For 6 crystals with the rock-salt structure, the density and lattice parameter a given here were computed at the TPSS level using VASP. The mean atomic mass is not a calculated result but follows directly from the chemical formula.

\begin{tabular}{lrrr}
\hline
crystal & mean atomic mass (u) & density (g/cm³) & a (Å) \\
\hline
FeO & 36 & 6.1 & 4.28 \\
NdTe & 136 & 6.8 & 6.41 \\
PbS & 120 & 7.4 & 5.99 \\
PbTe & 167 & 7.9 & 6.55 \\
PbSe & 143 & 8.0 & 6.20 \\
GaTl & 137 & 8.9 & 5.90 \\
\hline
\end{tabular}

The highest density in the table belongs to GaTl (8.9 g/cm³), and the lowest to FeO (6.1 g/cm³). There is a general tendency for the density to increase along with the mean atomic mass, with some departures from it. The trend does not hold for PbTe and GaTl. Although the mean atomic mass of PbTe is higher (167 u compared with 137 u), its density of 7.9 g/cm³ is lower than the 8.9 g/cm³ of GaTl. The lower density of PbTe compared with GaTl, despite its heavier atoms, follows from the volume per atom: 35.06 Å³ for PbTe against 25.65 Å³ for GaTl. As density equals mean atomic mass over volume per atom, this fully explains the result. Although their mean atomic masses are almost equal, at 136 u and 137 u, NdTe and GaTl differ markedly in density: 6.8 g/cm³ against 8.9 g/cm³.